Elastic constant C13, elastic constant C12, elastic constant C33 and elastic constant C44 calculated for crystals of space group R3m that contain platinum

This table reports the elastic constant C13, elastic constant C12, elastic constant C33 and elastic constant C44 of 14 crystals of space group R3m that contain platinum, calculated with EAM using LAMMPS 22 Jul 2025.

```
crystal,C13 (GPa),C12 (GPa),C33 (GPa),C44 (GPa)
Co2NiPt,126.5,148.58,291.1,54
AlCoPt2,143.7,171.34,270.7,54
Ni2Cu4Pt,81.3,106.48,254.5,48
CoNi2Pt2,140.0,163.94,293.1,55
Fe2Co2Pt,97.4,126.78,265.9,42
CoNi4Pd8Pt3,149.0,166.63,294.2,51
Ni2PdPt,130.7,153.83,286.5,53
Ni2Pd2Pt3,159.5,174.26,303.4,54
AlCu2Pt,90.5,112.88,257.2,22
FeNiPdPt,117.3,147.95,271.7,51
Cu2AgPt,93.7,124.42,202.1,33
CoCuPt2,132.3,163.37,284.0,54
Fe2Co2Ni2PdPt,104.2,130.29,271.6,45
Co2Cu4Pt,94.3,116.22,256.4,42
```

With 55 GPa, CoNi2Pt2 shows the highest elastic constant C44 in the table, while the lowest elastic constant C44, 22 GPa, belongs to AlCu2Pt. In most cases, a higher elastic constant C12 goes together with a higher elastic constant C44. Compared with Co2NiPt, CoNi4Pd8Pt3 has a higher elastic constant C12 (166.63 GPa vs. 148.58 GPa) and still a lower elastic constant C44 (51 GPa vs. 54 GPa), contrary to the trend. Splitting the table into the 5 crystals that contain copper and the rest gives mean values of elastic constant C44 of 40 GPa and 51 GPa, respectively.